# Crystals of space group P3m1: calculated volume per atom and Poisson's ratio

The volume per atom and Poisson's ratio of 14 crystals of space group P3m1 were determined by SevenNet-l3i5 calculations in SevenNet and are presented below.

```
crystal    volume per atom (Å³)  Poisson's ratio
HfVCN                    10.560           0.3242
TiTa2V5C4                12.080           0.3290
CoNiCuIr                 12.261           0.3655
NbSiC2                   12.390           0.3618
Al5NiPt4                 16.890           0.4322
GaInAsN                  19.654           0.3359
Si7Ge5                   21.685           0.2857
Zn6TeS5                  21.723           0.3457
Zn5Cd3S8                 22.390           0.3484
Zn4TeSe3                 25.201           0.3404
Hg3SeS2                  28.324           0.3726
Si7Sn9                   28.697           0.3402
Si3Sn5                   29.593           0.3598
In3SbAs2                 31.960           0.3237
```

The present results reveal no clear association between Poisson's ratio and volume per atom. Among the crystals considered, In3SbAs2 has the largest volume per atom (31.960 Å³), while HfVCN has the smallest (10.560 Å³).